**Calculated density of states near the Fermi level, maximum atomic spin moment and work function for films that contain nickel**

Let us work through a set of 16 films that contain nickel. Their density of states near the Fermi level, maximum atomic spin moment and work function were calculated with SIESTA at the LDA level and are listed below. A relaxation with PBEsol provided the crystal structures for these calculations.

| crystal | crystal structure | film | DOS within 0.2 eV of the Fermi level (states/eV per atom) | max. spin moment of an atom (μB) | work function (eV) |
|---|---|---|---|---|---|
| FeNi3(111) | Cu3Au type | 4.0 Å | 1.155 | 2.775 | 5.0 |
| Fe3NiB2(110) | Fmm2 | 5.4 Å | 0.823 | 2.668 | 4.6 |
| CoNiSi2(110) | Pmm2 | 6.5 Å | 0.601 | 0.001 | 5.0 |
| FeNiB(110) | Fmmm | 7.1 Å | 0.865 | 2.777 | 4.6 |
| Cr3NiSb4(10-10) | P-3m1 | 10.3 Å | 0.646 | 3.103 | 4.8 |
| LiNiO2(100) | C2/m | 7.1 Å | 0.575 | 0.595 | 6.7 |
| MnAlNi2(110) | Heusler | 4.0 Å | 0.717 | 3.731 | 4.6 |
| MnFe3NiPt(110) | P4mm | 3.6 Å | 1.216 | 3.669 | 4.6 |
| MnFeNiPd(110) | Pmm2 | 8.5 Å | 0.888 | 3.794 | 4.7 |
| NiPtIr(0001) | – | 13 Å, Ir at the surface | 1.746 | 0.667 | 5.8 |
| CoNi(11-20) | R-3m | 3.7 Å | 1.626 | 1.879 | 4.6 |
| BaCoNiAs2(100) | I-4m2 | 4.0 Å | 0.844 | 0.443 | 4.4 |
| NiCu(001) | C2/m | 3.8 Å | 1.869 | 0.223 | 5.4 |
| Co2NiMo2(110) | I4/mmm | 5.5 Å | 1.508 | 1.243 | 4.6 |
| NiPd(001) | C2/m | 4.3 Å | 1.716 | 0.800 | 5.4 |
| CoNi3(0001) | P6_3/mmc | 4.0 Å | 1.584 | 1.716 | 5.3 |

If we sort the crystals by density of states near the Fermi level, the work function values come out in no recognisable order. The density of states near the Fermi level ranges from 0.575 states/eV per atom for LiNiO2(100) up to 1.869 states/eV per atom for NiCu(001).